Crystals that contain sulfur: band gap and volume per atom

Calculations with RPBE, run in ABINIT, supplied the band gap and volume per atom of the 6 crystals that contain sulfur collected in the table below. The mean atomic mass shown alongside follows from the formula alone and is not a calculated result.

```
crystal,structure,band gap (eV),volume per atom (Å³),mean atomic mass (u)
LuAgSO,I-4m2,0.000,18.7,82.72
Zn3CdTe2S2,P-4m2,0.787,27.0,78.48
CdS,zinc blende,1.115,27.1,72.23
Ni2SeS,P-6m2,0.000,15.0,57.10
NiS,NiAs type,0.000,13.8,45.38
Mg2SeS,P3m1,2.841,25.7,39.91
```

There is a general trend linking the two properties. Crystals whose volume per atom is larger mostly have a band gap that is larger too. The trend does not always hold. Zn3CdTe2S2 has a larger volume per atom than Mg2SeS (27.0 Å³ against 25.7 Å³), yet its band gap is smaller: 0.787 eV compared with 2.841 eV.